## Computed ionisation energy and band gap of selected films with (100) faces

The table lists the ionisation energy and band gap of 20 films with (100) faces, calculated with PBE in GPAW. Structures: relaxed with PBEsol before these calculations.

```
crystal	crystal structure	film	ionisation energy (eV)	band gap (eV)
IrSbTe(100)	Pca2_1	6.4 Å	4.81	0.45
Hf3Sn2O10(100)	–	9 Å, Sn at the surface	5.48	0.56
In3SbP2(100)	I-4m2	10.8 Å	4.56	0.65
Al4GaSb5(100)	Imm2	8.7 Å	4.63	0.72
Te8S(100)	C2	7.4 Å	4.68	0.81
SnO2(100)	–	11 Å, O at the surface	7.24	0.84
CaPbH4(100)	Pmn2_1	7.2 Å	4.16	1.06
Al2GaAs2P(100)	Imm2	7.9 Å	5.32	1.11
Ga3AsP2(100)	Imm2	7.8 Å	5.23	1.15
NbNO(100)	I4_1md	5.9 Å	6.20	1.26
AlGa2In3P6(100)	C2	18.0 Å	5.26	1.28
Hf3Ti2O10(100)	–	9 Å, Ti at the surface	5.83	1.58
GaInAs2(100)	Pmn2_1	4.2 Å	5.05	1.64
SnSiO4(100)	P-42_1m	6.7 Å	7.46	1.84
LiCuBr2(100)	Pmn2_1	4.0 Å	5.29	2.55
MgHfTiO5(100)	C2/m	10.0 Å	7.37	2.57
ZrO2(100)	P4_2/nmc	14.3 Å	5.83	3.29
GaPO4(100)	I-4	9.9 Å	8.12	3.32
HfO2(100)	–	10 Å, O at the surface	7.17	4.05
CsScF4(100)	I-4m2	16.2 Å	7.91	5.58
```

Where the ionisation energy is higher, the band gap is usually larger too. One case against the trend: for SnO2(100) the ionisation energy is 7.24 eV and the band gap is 0.84 eV, for GaInAs2(100) the ionisation energy is 5.05 eV and the band gap is 1.64 eV. The higher ionisation energy here comes with the smaller band gap. The 9 crystals that contain oxygen have a mean ionisation energy of 6.74 eV, the others one of 5.17 eV. The highest ionisation energy belongs to GaPO4(100), at 8.12 eV. The lowest ionisation energy belongs to CaPbH4(100), at 4.16 eV. Although SnO2(100) and HfO2(100) are close in ionisation energy (7.24 eV and 7.17 eV), the band gap of SnO2(100) is 0.84 eV and that of HfO2(100) is 4.05 eV.